**Mean nearest-neighbour distance, effective electron mass and effective hole mass of crystals of space group R-3m**

For 10 crystals of space group R-3m, mean nearest-neighbour distance, effective electron mass and effective hole mass were calculated with LDA, using VASP. The mean atomic mass follows directly from the composition and was not calculated.

```
crystal     mean nearest-neighbour distance (Å)  electron mass (mₑ)  mean atomic mass (u)  hole mass (mₑ)
MgCN2                                      1.46                0.93                    16             1.1
AlBN2                                      1.85                0.45                    16             0.7
Al4C3                                      1.95                0.35                    21             0.8
ScAlN2                                     2.10                0.32                    25             0.4
ScInN2                                     2.25                0.70                    47             0.4
HgCN2                                      1.52                0.53                    60             0.6
NaTlO2                                     2.32                0.23                    65             1.1
Cs2LiLuCl6                                 2.69                1.13                    66             1.7
SrCaTe2                                    3.16                0.32                    96             0.3
CsYTe2                                     3.21                0.40                   119             0.3
```

Crystals with a larger mean nearest-neighbour distance mostly have a higher mean atomic mass as well. The trend fails for Al4C3 against HgCN2. Mean nearest-neighbour distance: 1.95 Å and 1.52 Å. Mean atomic mass: 21 u and 60 u. So Al4C3 has the larger mean nearest-neighbour distance, yet its mean atomic mass is lower. The mean nearest-neighbour distance is largest for CsYTe2, at 3.21 Å, and smallest for MgCN2, at 1.46 Å.